## Results for crystals that contain hafnium: bulk moduli

The table lists the bulk moduli of 11 crystals that contain hafnium, calculated with LDA in the unnamed code. The mean atomic mass requires no calculation of the crystal. It follows from the formula alone.

| crystal | mean atomic mass (u) | bulk modulus (GPa) |
|---|---|---|
| HfO2 (fluorite) | 70.2 | 283 |
| HfPt3 (Pm-3m) | 190.9 | 275 |
| HfCo7 (P4/mmm) | 73.9 | 264 |
| HfC (P6_3/mmc) | 95.3 | 260 |
| HfOs (CsCl type) | 184.4 | 253 |
| HfW2 (Fd-3m) | 182.1 | 244 |
| HfO2 (P4_2/mnm) | 70.2 | 234 |
| HfNi (Cmcm) | 118.6 | 176 |
| SrHfO3 (P4mm) | 62.8 | 170 |
| HfSi (Pnma) | 103.3 | 167 |
| Hf2Au (I4/mmm) | 184.7 | 156 |

The mean atomic mass does not follow the bulk modulus in any recognisable way within this table.